### Worked example: formation energy and band gap of crystals that contain silicon

The formation energy and band gap of 9 crystals that contain silicon were calculated with PBEsol. The program was ABINIT. The results are in the table.

```
crystal,formation energy (eV/atom),band gap (eV)
Pt4RuMoSi6 (Pm),-0.686,0.00
W2SiSnO8 (Imm2),-1.916,0.00
SiGe2Pb (R3m),0.244,0.00
SrMgSi (P-6m2),-0.265,0.00
Si3SnC4 (Amm2),0.095,0.77
SnSiO4 (P321),-2.026,2.28
HfSiGeSnO8 (Imm2),-2.346,2.29
Lu2TaNbSi4O16 (P-4m2),-3.019,2.87
Zr2SiGeO8 (I-4),-2.910,4.10
```

The band gap and the formation energy mostly move in opposite ways. A crystal with a larger band gap usually has a lower formation energy. Not every pair follows the trend. Take Si3SnC4 and W2SiSnO8, with a band gap of 0.77 eV and 0.00 eV. The formation energy values are 0.095 eV/atom and -1.916 eV/atom. So the formation energy of Si3SnC4 is higher, against the trend. Now group the crystals. Those that contain oxygen number 5. Their band gap averages 2.31 eV, against 0.19 eV for the others.